### Data on outward shift of the neighbours and maximum shift of a host atom for point defects in crystals that contain nitrogen

The table lists outward shift of the neighbours and maximum shift of a host atom for 8 point defects in crystals that contain nitrogen, calculated with SevenNet-l3i5 in SevenNet 0.13.0.

```
crystal,crystal structure,defect,mean outward shift of neighbours (Å),max. shift of a host atom (Å)
GaAlN2,P3m1,"Al-on-Ga antisite (site 2 of 2), cell of 32 atoms",-0.046,0.064
Al2GaIn3N6,P3m1,"Ga-on-Al antisite (site 1 of 2), cell of 36 atoms",0.069,0.072
ScInN2,P2/m,"Sc vacancy (site 2 of 2), cell of 23 atoms",0.129,0.140
ZrTiN2,P4/mmm,"Zr-on-Ti antisite, cell of 32 atoms",0.050,0.054
Si2GeN4,P2_1/m,"N vacancy (site 2 of 4), cell of 27 atoms",-0.104,0.210
In4CN3,Pm-3m,"N-on-C antisite, cell of 32 atoms",0.001,0.025
InAlN2,I-42d,"Al-on-In antisite, cell of 32 atoms",-0.193,0.195
Sc3Al2N5,R-3m,"N vacancy (site 3 of 3), cell of 39 atoms",0.121,0.156
```

Of all entries, the N vacancy in Si2GeN4 has the largest maximum shift of a host atom, 0.210 Å, and the N-on-C antisite in In4CN3 the smallest maximum shift of a host atom, 0.025 Å. Between outward shift of the neighbours and maximum shift of a host atom there is no evident correlation here.